Density, mean nearest-neighbour distance and band gap of crystals that contain arsenic

For 7 crystals that contain arsenic, the density, mean nearest-neighbour distance and band gap were calculated with RPBE in VASP and are given in the table. The mean atomic mass column follows directly from each formula.

| crystal | structure | density (g/cm³) | mean nearest-neighbour distance (Å) | band gap (eV) | mean atomic mass (u) |
|---|---|---|---|---|---|
| CoAs2 | Pnnm | 7.218 | 2.37 | 0.00 | 69.59 |
| Ga2SbAs | R3m | 5.029 | 2.57 | 0.00 | 84.03 |
| AlGaAsN | P-6m2 | 4.378 | 2.24 | 0.00 | 46.41 |
| AlInAs2 | R3m | 4.461 | 2.55 | 0.32 | 72.91 |
| RuAs2 | Pnnm | 7.953 | 2.48 | 0.46 | 83.64 |
| AlInAsP | Pmm2 | 4.039 | 2.50 | 0.85 | 61.92 |
| Al4As3P | Pm | 3.239 | 2.45 | 1.71 | 45.46 |

Density ranges from 3.239 g/cm³ for Al4As3P to 7.953 g/cm³ for RuAs2. On the whole, sorting by density also sorts by mean atomic mass, with some departures. CoAs2 and Ga2SbAs do not fit. The density is higher for CoAs2 (7.218 g/cm³ against 5.029 g/cm³), while the mean atomic mass of CoAs2 is lower (69.59 u against 84.03 u). Why is Ga2SbAs less dense than CoAs2 despite heavier atoms? Its volume per atom is larger (27.74 Å³ against 16.01 Å³), and this accounts for the difference. The mean density is 4.029 g/cm³ among the 4 crystals that contain aluminium and 6.733 g/cm³ among the rest. AlGaAsN (density 4.378 g/cm³) and AlInAs2 (density 4.461 g/cm³) are close in density but differ clearly in mean atomic mass, 46.41 u against 72.91 u.